Calculated substitution energy and distance to the site's neighbours of point defects in crystals that contain germanium

Below you will find 9 point defects in crystals that contain germanium, each with its substitution energy and distance to the site's neighbours. These numbers were calculated, not measured: the method is MACE-MPA-0, and the program is MACE 0.3.16.

| crystal | crystal structure | defect | substitution energy (eV) | mean distance to neighbours (Å) |
|---|---|---|---|---|
| Si3Ge3N8 | P-6 | Al-doped, cell of 28 atoms | 0.5 | 1.850 |
| SiGeSn2O8 | C2/m | Sb-doped, cell of 36 atoms | 1.0 | 2.016 |
| SiGe | wurtzite | C-doped, cell of 48 atoms | 1.7 | 2.033 |
| Ge | diamond | N-doped, cell of 32 atoms | 1.7 | 2.115 |
| Si4Ge | R3m | P-doped, cell of 30 atoms | 0.0 | 2.373 |
| Si3Ge2 | R3m | As-doped, cell of 40 atoms | 0.1 | 2.498 |
| CaCdGeP2 | P6_3mc | Au-doped, cell of 30 atoms | 0.4 | 2.500 |
| GeSn | P3m1 | Sb-doped, cell of 24 atoms | 0.1 | 2.839 |
| GeSb2Te3Se | – | Sn-doped, sheet, cell of 28 atoms | −0.4 | 3.126 |

The distance to the site's neighbours runs from 1.850 Å for Al-doped Si3Ge3N8 up to 3.126 Å for Sn-doped GeSb2Te3Se. Crystals with a larger distance to the site's neighbours mostly have a lower substitution energy. The trend is not followed by N-doped Ge and Al-doped Si3Ge3N8. The distance to the site's neighbours of N-doped Ge is larger (2.115 Å, against 1.850 Å for Al-doped Si3Ge3N8), while the substitution energy of N-doped Ge, at 1.7 eV, is higher than the 0.5 eV of Al-doped Si3Ge3N8. A further exception shows up when we compare Au-doped CaCdGeP2 with P-doped Si4Ge. Even though Au-doped CaCdGeP2 has the larger distance to the site's neighbours of the two (2.500 Å versus 2.373 Å), the substitution energy of Au-doped CaCdGeP2 is higher, with 0.4 eV while P-doped Si4Ge reaches 0.0 eV. On average, the distance to the site's neighbours is 2.154 Å for the 5 crystals that contain silicon and 2.645 Å for the remaining ones.

The defect energies are for neutral defects, with atoms exchanged with the pure elements.